Using CP2K 2026.2, the surface energy, minimum direct gap and electron affinity of 7 films with (110) faces were calculated with PBE+D4. The results are set out in the table below.

```json
[
  {"crystal": "RbH(110)", "crystal structure": "rock salt", "film": "4.2 Å", "surface energy (J/m²)": 0.290, "minimum direct gap (eV)": 2.7, "electron affinity (eV)": 0.87},
  {"crystal": "LiH(110)", "crystal structure": "rock salt", "film": "9.8 Å", "surface energy (J/m²)": 0.919, "minimum direct gap (eV)": 3.1, "electron affinity (eV)": 1.17},
  {"crystal": "KCl(110)", "crystal structure": "CsCl type", "film": "10.9 Å", "surface energy (J/m²)": 0.266, "minimum direct gap (eV)": 4.2, "electron affinity (eV)": 1.21},
  {"crystal": "SrH2(110)", "crystal structure": "fluorite", "film": "10.4 Å", "surface energy (J/m²)": 0.628, "minimum direct gap (eV)": 1.4, "electron affinity (eV)": 1.77},
  {"crystal": "SrCaSbI(110)", "crystal structure": "P4/mmm", "film": "13.2 Å", "surface energy (J/m²)": 0.368, "minimum direct gap (eV)": 0.4, "electron affinity (eV)": 3.17},
  {"crystal": "CdSe(110)", "crystal structure": "zinc blende", "film": "4.3 Å", "surface energy (J/m²)": 0.391, "minimum direct gap (eV)": 2.0, "electron affinity (eV)": 3.84},
  {"crystal": "GaP(110)", "crystal structure": "zinc blende", "film": "5.8 Å", "surface energy (J/m²)": 1.136, "minimum direct gap (eV)": 0.9, "electron affinity (eV)": 4.91}
]
```

Looking down the column for electron affinity, we find the largest value for GaP(110) (4.91 eV) and the smallest for RbH(110) (0.87 eV). As a rule, though not always, the crystals whose electron affinity is larger are those whose minimum direct gap is smaller. Not every pair fits, however. For KCl(110) and RbH(110) the electron affinity is 1.21 eV and 0.87 eV, and the minimum direct gap is 4.2 eV and 2.7 eV, so the larger electron affinity here goes with the larger minimum direct gap. The 3 crystals that contain hydrogen have a mean electron affinity of 1.27 eV, the others one of 3.28 eV.